Table of density of states near the Fermi level and change in volume per atom for point defects in crystals that contain tellurium

Here we collect calculated density of states near the Fermi level and change in volume per atom for 11 point defects in crystals that contain tellurium. The calculations used r2SCAN+rVV10 and were run in the unnamed code.

```
crystal      crystal structure                      defect  DOS within 0.4 eV of the Fermi level (states/eV per atom)  change in volume (%)
Ti4Te3Se3S2               P3m1                      25% Sb                                                      0.501                 4.123
In4Te3                    R-3m  Pb-doped, cell of 28 atoms                                                      0.383                 1.291
Sn3Te4                    R-3m  Bi-doped, cell of 28 atoms                                                      0.459                 1.068
Ge2Sb2Te5                P-3m1   Y-doped, cell of 36 atoms                                                      0.201                 0.782
In2Te3                    R-3m  Sc-doped, cell of 35 atoms                                                      0.298                 0.574
Ge3Bi2Te6                  R3m   I-doped, cell of 33 atoms                                                      0.317                 0.342
SiTe2                CdI2 type  Pt-doped, cell of 27 atoms                                                      0.298                -0.254
Zr2TiWTe8                  P-1  Ta-doped, cell of 36 atoms                                                      0.472                -0.429
Zr3TiTe7Se                P3m1  Bi-doped, cell of 36 atoms                                                      0.412                -0.776
Hf3Te2                  I4/mmm                    6.67% Ti                                                      0.556                -0.783
ReMo3Te8                  Pmm2                    6.25% Sb                                                      0.392                -1.475
```

For this set of crystals, the density of states near the Fermi level does not follow the change in volume per atom in any obvious way. Looking at the density of states near the Fermi level column, the largest value is 0.556 states/eV per atom for Hf3Te2 with 6.67% Ti and the smallest is 0.201 states/eV per atom for Y-doped Ge2Sb2Te5.